### Crystals of space group P3m1: density of states near the Fermi level and density

All values below are calculated results, not measurements: density of states near the Fermi level and density of 14 crystals of space group P3m1, obtained with LAK using VASP 6.6.1.

| crystal | DOS within 0.2 eV of the Fermi level (states/eV per atom) | density (g/cm³) |
|---|---|---|
| Al3PN2 | 0.0 | 2.88 |
| Al3SbN2 | 0.2 | 3.85 |
| Si5Sn3 | 0.2 | 3.97 |
| SiSn3 | 0.0 | 4.84 |
| Si2Pb | 0.0 | 5.36 |
| Ga2AsN | 0.1 | 5.42 |
| SiGe2Pb3 | 0.1 | 6.50 |
| InAuSb2 | 0.6 | 6.74 |
| SiPb3 | 0.3 | 6.97 |
| AlWAsC | 0.6 | 7.54 |
| ZrTa2SiC4 | 0.6 | 7.88 |
| AlWCO | 0.4 | 8.35 |
| Al3NiRhIr | 0.5 | 9.13 |
| TaWGe | 0.4 | 13.59 |

Density ranges from 2.88 g/cm³ for Al3PN2 to 13.59 g/cm³ for TaWGe. As a rule, density and density of states near the Fermi level go up together here: a higher density mostly comes with a higher density of states near the Fermi level. AlWCO and InAuSb2 do not fit the tendency. The density of AlWCO is higher (8.35 g/cm³ against 6.74 g/cm³), while its density of states near the Fermi level is lower (0.4 states/eV per atom against 0.6 states/eV per atom). Mean density: 9.83 g/cm³ for the 3 crystals that contain tungsten, 5.78 g/cm³ for the remaining ones.